# Mean nearest-neighbour distance and band gap of crystals of four elements

The mean nearest-neighbour distance and band gap of 10 crystals of four elements are tabulated below. I obtained them from calculations with PBE, carried out in SIESTA 5.4.2.

\begin{tabular}{lrrr}
\hline
crystal & structure & mean nearest-neighbour distance (Å) & band gap (eV) \\
\hline
NaLiSb2F12 & R-3m & 1.9698 & 4.1 \\
MgZn2In2O6 & R3m & 2.0304 & 0.9 \\
Sr2ZrTiO6 & I4/m & 2.1272 & 2.6 \\
Sr2AlBiO6 & P4/mmm & 2.1383 & 0.0 \\
Al2BAsP2 & Imm2 & 2.1596 & 1.0 \\
TiTaAlC & R3m & 2.3285 & 0.0 \\
Au4GePbP4 & Amm2 & 2.3933 & 0.0 \\
K2Zn2CO & P-6m2 & 2.4131 & 0.0 \\
AlIn2AsP2 & P3m1 & 2.5335 & 0.5 \\
AlCuPtRu2 & I4mm & 2.5789 & 0.0 \\
\hline
\end{tabular}

I compared Sr2ZrTiO6 and Sr2AlBiO6: the mean nearest-neighbour distance is 2.1272 Å for Sr2ZrTiO6 and 2.1383 Å for Sr2AlBiO6, nearly equal, while the band gap is 2.6 eV for Sr2ZrTiO6 and 0.0 eV for Sr2AlBiO6. Crystals with a larger mean nearest-neighbour distance tend to have a smaller band gap, though not in every case. An example against the trend: AlIn2AsP2 has a larger mean nearest-neighbour distance than Sr2AlBiO6, 2.5335 Å compared with 2.1383 Å, and still a larger band gap, 0.5 eV compared with 0.0 eV.